# Volume per atom, lattice parameter b and density of crystals of space group C222 that contain germanium: calculated values

Below, 8 crystals of space group C222 that contain germanium are listed together with their volume per atom, lattice parameter b and density, which were obtained from PBEsol calculations in Quantum ESPRESSO 7.5.

```
crystal,volume per atom (Å³),b (Å),density (g/cm³)
Ti2GeO6,18.705,9.675,2.61
GeC2O6,10.492,8.225,3.39
Ti4GeSnO12,19.714,9.894,2.69
Ti2NbSi4Ge2,14.527,8.271,5.67
W2MoGe6,14.917,8.309,11.12
Ge2CO6,13.098,8.523,3.57
TiGe2O6,17.702,9.738,3.01
Ti2SiGe3,15.064,8.449,6.28
```

Where the lattice parameter b is larger, the volume per atom is mostly larger too. One exception is given by Ge2CO6, whose lattice parameter b (8.523 Å) is larger than that of W2MoGe6 (8.309 Å) while its volume per atom (13.098 Å³) is smaller than that of W2MoGe6 (14.917 Å³). Of all entries, Ti4GeSnO12 has the largest lattice parameter b, at 9.894 Å, while GeC2O6 has the smallest, at 8.225 Å.